### Computed lattice parameter a, minimum optical phonon frequency and band gap across crystals of space group R32 that contain oxygen

Below are the lattice parameter a, minimum optical phonon frequency and band gap for 7 crystals of space group R32 that contain oxygen, calculated with r2SCAN as implemented in the unnamed code.

| crystal | a (Å) | min. optical phonon at Γ (cm⁻¹) | band gap (eV) |
|---|---|---|---|
| BaTiAl2O6 | 5.2859 | -325.3 | 1.893 |
| LuAlO3 | 5.2534 | 141.4 | 4.855 |
| SrZrAl2O6 | 5.2608 | -220.3 | 4.020 |
| ZrAl2PbO6 | 5.2959 | -229.5 | 2.450 |
| LaLuIn2O6 | 5.7980 | -162.4 | 3.320 |
| BaZrAl2O6 | 5.3453 | -232.0 | 3.552 |
| RbBe2BO3F2 | 4.4417 | 75.3 | 6.758 |

On the whole, a larger band gap goes along with a higher minimum optical phonon frequency in this set. This does not hold for SrZrAl2O6 and LaLuIn2O6: the band gap of SrZrAl2O6 is larger (4.020 eV compared with 3.320 eV), but its minimum optical phonon frequency is lower, -220.3 cm⁻¹ against -162.4 cm⁻¹. Splitting the table, the 3 crystals that contain zirconium come to a mean minimum optical phonon frequency of -227.3 cm⁻¹, and the others to -67.8 cm⁻¹. LuAlO3 has the highest minimum optical phonon frequency in the table at 141.4 cm⁻¹, while BaTiAl2O6 has the lowest at -325.3 cm⁻¹. The phonon frequencies are given with a sign convention in which imaginary values appear as negative numbers. If you see one, the structure is not stable in the form shown.